# Table of maximum atomic spin moment and maximum gap near the Fermi level for point defects in crystals that contain gallium

Listed in this table are 7 point defects in crystals that contain gallium, together with their maximum atomic spin moment and maximum gap near the Fermi level. All values were calculated with HSE03 using VASP 6.6.1. The crystal structures had previously been relaxed with PBE, and these calculations were made on the relaxed structures.

```
crystal    crystal structure                                             defect  max. spin moment of an atom (μB)  max. gap near the Fermi level (eV)
Al3Ga4As7                 Cm         Al vacancy (site 1 of 3), cell of 41 atoms                               0.3                               0.737
AlGa2P3                 P3m1          P vacancy (site 4 of 6), cell of 35 atoms                               0.1                               0.860
GaTe                       –  Ga vacancy (site 3 of 3), sheet, cell of 35 atoms                               0.3                               1.025
AlGa3S6                   Cm         Ga vacancy (site 3 of 3), cell of 29 atoms                               0.3                               1.117
GaP                 wurtzite                       Ga vacancy, cell of 35 atoms                               0.3                               1.163
GaS                        –                                    5.56% As, sheet                               0.3                               1.783
Ga3InN4                 P3m1          N vacancy (site 1 of 4), cell of 31 atoms                               0.1                               1.875
```

No clear relation between the maximum atomic spin moment and the maximum gap near the Fermi level can be discerned in this table. The maximum gap near the Fermi level ranges from 0.737 eV for the Al vacancy in Al3Ga4As7 to 1.875 eV for the N vacancy in Ga3InN4.